For 6 manganese-doped crystals, the maximum atomic spin moment, distance to the site's neighbours and change in volume per atom listed here were calculated with LDA, using VASP.

```
crystal    crystal structure                      defect  max. spin moment of an atom (μB)  mean distance to neighbours (Å)  change in volume (%)
Ge5Sn                   P3m1  Mn-doped, cell of 24 atoms                               2.9                           2.3555                  −3.3
Mg5Te3Se2               R-3m  Mn-doped, cell of 30 atoms                               4.1                           2.7740                  −0.6
AlCu                    R-3m  Mn-doped, cell of 32 atoms                               1.9                           2.6338                  −0.5
Ag                       fcc  Mn-doped, cell of 27 atoms                               3.9                           2.8076                  −0.5
MgZnO2                 P-4m2  Mn-doped, cell of 32 atoms                               4.2                           1.9939                   0.5
Mg2Zn3O5                  Cm  Mn-doped, cell of 30 atoms                               4.2                           1.9925                   0.5
```

Splitting the table, the 3 crystals that contain magnesium average 0.1 % in change in volume per atom, and the rest −1.4 %. Crystals with a larger change in volume per atom mostly have a larger maximum atomic spin moment as well. For Mn-doped AlCu, the change in volume per atom of −0.5 % exceeds the −0.6 % of Mn-doped Mg5Te3Se2, yet its maximum atomic spin moment is smaller, 1.9 μB against 4.1 μB, contrary to the trend.